Density of states near the Fermi level and work function of films with (010) faces

Table 1 gives calculated values of density of states near the Fermi level and work function for 20 films with (010) faces. The calculations used PBE and were run in CP2K. The atomic positions and cell shapes had been optimised with PBEsol in advance.

```
crystal,crystal structure,film,DOS within 0.2 eV of the Fermi level (states/eV per atom),work function (eV)
NiCu2Pt(010),C2/m,6.6 Å,1.02,4.7
AgMo(010),P2_1/m,6.1 Å,0.84,4.5
Hf2Al3Cu(010),Cm,4.3 Å,0.83,4.5
Al3NiRu2(010),Cmmm,12.3 Å,0.41,4.9
ZrTi2N3(010),Immm,8.7 Å,0.48,2.6
NiPtSiGe(010),P2_1/m,5.3 Å,0.51,4.5
NiSi(010),Pmmn,6.5 Å,0.34,4.9
Ni2Pd4Si3(010),Amm2,15.9 Å,0.28,4.6
W3Mo(010),P2_1/m,8.9 Å,0.74,4.8
ZrPtSi2(010),Pmc2_1,6.9 Å,0.70,3.0
Sr2CuO3(010),Immm,3.9 Å,0.65,3.4
TaWSi4(010),Cmmm,15.9 Å,0.33,4.4
Ta2VC3(010),C2/c,4.6 Å,0.54,4.3
ZrHfTiN3(010),Imm2,4.4 Å,0.47,2.5
RuWO4(010),Cmmm,3.4 Å,1.08,5.8
CoTe2(010),Pnnm,9.3 Å,0.66,4.7
ZrTiSi2(010),P2_1/m,7.4 Å,0.59,3.8
Zn4Ni3Ag(010),Cmmm,18.0 Å,0.43,4.4
TaNb(010),–,"14 Å, Nb at the surface",1.29,4.8
TiSiGe(010),Fdd2,10.8 Å,0.64,3.8
```

Of the crystals listed, TaNb(010) has the highest density of states near the Fermi level, at 1.29 states/eV per atom. The lowest density of states near the Fermi level belongs to Ni2Pd4Si3(010), at 0.28 states/eV per atom. The density of states near the Fermi level and the work function do not appear to be related in any clear way in these data. A mean density of states near the Fermi level of 0.48 states/eV per atom is found for the 7 crystals that contain silicon. The other crystals give a mean of 0.73 states/eV per atom.